# The Young's modulus, density, elastic constant C33 and product of resistivity and mean free path of crystals that contain vanadium

This table covers 6 crystals that contain vanadium. For each, the Young's modulus, density, elastic constant C33 and product of resistivity and mean free path were computed with PBEsol. VASP 6.6.1 was used.

```
crystal	Young's modulus (GPa)	density (g/cm³)	C33 (GPa)	resistivity × mean free path (×10⁻¹⁶ Ω m²)
Ta2VN3 (P-6)	447	12.0	668.86	30.9
TaVC (P3m1)	329	11.1	476.44	26.3
V2C (P-3m1)	248	6.0	469.41	24.1
NbVN2 (P-6m2)	576	7.5	852.56	18.1
ZrVGe2 (P4/mmm)	88	6.7	284.63	15.6
VWC2 (P-3m1)	546	11.0	691.65	7.9
```

At the top of the range in Young's modulus stands NbVN2, with 576 GPa. At the bottom stands ZrVGe2, with 88 GPa. The order by Young's modulus and the order by elastic constant C33 are identical, without exception.